Computed Debye temperature and elastic constant C33 of crystals that contain calcium

Covered here: 19 crystals that contain calcium, each with its Debye temperature and elastic constant C33 as calculated by PBEsol in the unnamed code.

\begin{tabular}{lrrr}
\hline
crystal & structure & elastic Debye temperature (K) & C33 (GPa) \\
\hline
Ca3La3Cd2 & R-3m & 152.67 & 50 \\
Ca2AlAgS4 & I-42m & 153.19 & 64 \\
Ca3La3CdPb & R-3m & 191.24 & 67 \\
BaSr2CaSb2O & I4mm & 235.46 & 51 \\
BaCa3Sb2O & I4mm & 264.78 & 48 \\
CaZn3Ga & I4mm & 280.80 & 100 \\
Ca3Ag3SbAs2 & P-62m & 301.60 & 121 \\
CaRu4Sn6 & I-42m & 311.74 & 197 \\
CaWO4 & I4\_1/a & 325.14 & 129 \\
CaPd5 & P6/mmm & 332.67 & 270 \\
CaLa2MnO6 & R-3 & 404.17 & 228 \\
SrCa2F6 & P-3m1 & 439.94 & 126 \\
Ca3HgO4 & P4/mmm & 448.36 & 207 \\
Ca2Ni2O5 & P4/mmm & 468.96 & 196 \\
Ca4P2O & I4/mmm & 498.31 & 130 \\
CaPdBN & P4/nmm & 512.22 & 279 \\
SrCaO2 & P4/mmm & 523.65 & 203 \\
SrCaSn2O6 & P4/mmm & 548.09 & 316 \\
CaZrAl2O6 & P4/mmm & 834.74 & 385 \\
\hline
\end{tabular}

CaZrAl2O6 has the highest Debye temperature in the table, at 834.74 K, and Ca3La3Cd2 the lowest, at 152.67 K. As a rule, though not always, the entries with a higher elastic constant C33 also show a higher Debye temperature. For CaPd5 (elastic constant C33 270 GPa, Debye temperature 332.67 K) and Ca4P2O (elastic constant C33 130 GPa, Debye temperature 498.31 K), the tendency fails: the higher elastic constant C33 belongs to CaPd5, yet its Debye temperature is lower.